### Point defects in crystals that contain lithium: computed distance to the site's neighbours, density of states near the Fermi level and change in volume per atom

This table holds 9 point defects in crystals that contain lithium. Its columns give the distance to the site's neighbours, density of states near the Fermi level and change in volume per atom. All values came from PBE calculations in SIESTA.

| crystal | crystal structure | defect | mean distance to neighbours (Å) | DOS within 0.4 eV of the Fermi level (states/eV per atom) | change in volume (%) |
|---|---|---|---|---|---|
| Li3Au | Fm-3m | Pt-doped, cell of 32 atoms | 2.6509 | 0.31 | −0.9 |
| LiScTaS4 | P2/m | 6.25% Cl | 2.7576 | 0.23 | 1.5 |
| LiMg2 | P-3m1 | Ag-doped, cell of 24 atoms | 3.1071 | 0.44 | −2.7 |
| Li4FeCuCl8 | C2/m | Zn-doped, cell of 28 atoms | 2.4880 | 0.26 | 0.6 |
| Li | R-3m | Y-doped, cell of 48 atoms | 3.1903 | 0.51 | 1.6 |
| LiCu2P2 | I4/mmm | 25% S | 2.4218 | 0.21 | 2.9 |
| Sr4LiMg | I422 | In-doped, cell of 24 atoms | 3.5752 | 1.01 | −0.5 |
| Li4Ga2PdPt | R3m | Si-doped, cell of 32 atoms | 2.5573 | 0.32 | −1.0 |
| LiAg | R-3m | In-doped, cell of 32 atoms | 2.9099 | 0.33 | 1.7 |

The density of states near the Fermi level ranged from 0.21 states/eV per atom for LiCu2P2 with 25% S to 1.01 states/eV per atom for In-doped Sr4LiMg. Density of states near the Fermi level and distance to the site's neighbours tended to rise together. A higher density of states near the Fermi level usually came with a larger distance to the site's neighbours. An exception appeared with Si-doped Li4Ga2PdPt. Its density of states near the Fermi level of 0.32 states/eV per atom exceeded the 0.23 states/eV per atom of LiScTaS4 with 6.25% Cl. Its distance to the site's neighbours of 2.5573 Å was nonetheless smaller than that of LiScTaS4 with 6.25% Cl, which was 2.7576 Å.